### Distance to the site's neighbours and substitution energy across zinc-doped crystals that contain nitrogen

For each of 8 zinc-doped crystals that contain nitrogen, we calculated the distance to the site's neighbours and substitution energy with PBEsol, using VASP.

| crystal | crystal structure | defect | mean distance to neighbours (Å) | substitution energy (eV) |
|---|---|---|---|---|
| Ti2InN | P6_3/mmc | Zn-doped, cell of 32 atoms | 2.978 | 0.09 |
| GaIn2N3 | P3m1 | Zn-doped, cell of 36 atoms | 2.103 | 2.05 |
| Al2In2PN3 | Pmm2 | Zn-doped, cell of 32 atoms | 2.075 | 1.26 |
| AlGa3In4N8 | P3m1 | Zn-doped, cell of 48 atoms | 2.007 | 0.76 |
| GaAlN2 | Cm | Zn-doped, cell of 36 atoms | 2.005 | 4.41 |
| Al2GaN3 | P3m1 | Zn-doped, cell of 48 atoms | 2.005 | 4.49 |
| Al5InN6 | P3m1 | Zn-doped, cell of 48 atoms | 1.986 | 4.22 |
| Li3BN2 | P4_2/mnm | Zn-doped, cell of 24 atoms | 1.752 | 5.06 |

Of all the crystals in the table, Zn-doped Ti2InN has the largest distance to the site's neighbours (2.978 Å) and Zn-doped Li3BN2 has the smallest distance to the site's neighbours (1.752 Å). Where the substitution energy is higher, the distance to the site's neighbours is usually smaller.

The rule does not hold for every pair. Although Zn-doped GaIn2N3 has the higher substitution energy (2.05 eV, compared with 0.76 eV for Zn-doped AlGa3In4N8), its distance to the site's neighbours of 2.103 Å is larger than the 2.007 Å of Zn-doped AlGa3In4N8. If we split the table into crystals that contain indium and those that do not, the 5 in the first group have a mean distance to the site's neighbours of 2.230 Å and the rest a mean of 1.921 Å. We treat the defects as neutral, with energies for atoms exchanged with the pure elements.